We calculated the density and band gap of 10 crystals of space group P-3m1 that contain hydrogen with PBE in Quantum ESPRESSO 7.5 and list the results below.

```
crystal       density (g/cm³)  band gap (eV)
Ca2HN                     2.4            1.7
Ba2NaLiPd2H6              4.7            1.4
NaLiMg2Pd2H6              3.5            0.0
Sr2H3I                    4.2            2.1
Cs4TaBiH12                4.3            0.0
Y2GaH9                    2.2            2.1
Al2GaH9                   1.8            0.0
SrMg2FeH8                 2.9            1.7
Ca2PbH6                   3.9            0.0
Sc2GaH9                   1.8            2.0
```

Averaged over the 3 crystals that contain gallium, the density is 1.9 g/cm³, against 3.7 g/cm³ for the rest. The band gap and the density show no clear relation in this table.